Computed lattice parameter a and electron–phonon coupling constant of crystals of space group Im-3m

The table lists lattice parameter a and electron–phonon coupling constant for 12 crystals of space group Im-3m, calculated at the r2SCAN level with the unnamed plane-wave code.

```
crystal  a (Å)  electron–phonon coupling λ
W3Mo5     6.31                        0.36
V7Cu      5.92                        1.11
V3Mo5     6.17                        0.27
Ti3W5     6.32                        0.91
Ti3Mo5    6.30                        1.28
V7Pt      5.98                        0.52
Ta3W5     6.42                        0.20
Nb3W5     6.42                        0.21
V3W5      6.19                        0.21
V7Rh      5.95                        1.11
Ta3Mo5    6.40                        0.24
V7Ru      5.95                        1.33
```

Where the lattice parameter a is larger, the electron–phonon coupling constant is usually smaller. One departure: Ti3W5 exceeds V3Mo5 in lattice parameter a (6.32 Å against 6.17 Å), while its electron–phonon coupling constant of 0.91 is larger than the 0.27 of V3Mo5. W3Mo5 and Ti3Mo5 match closely in lattice parameter a, at 6.31 Å and 6.30 Å, yet their electron–phonon coupling constants are 0.36 and 1.28.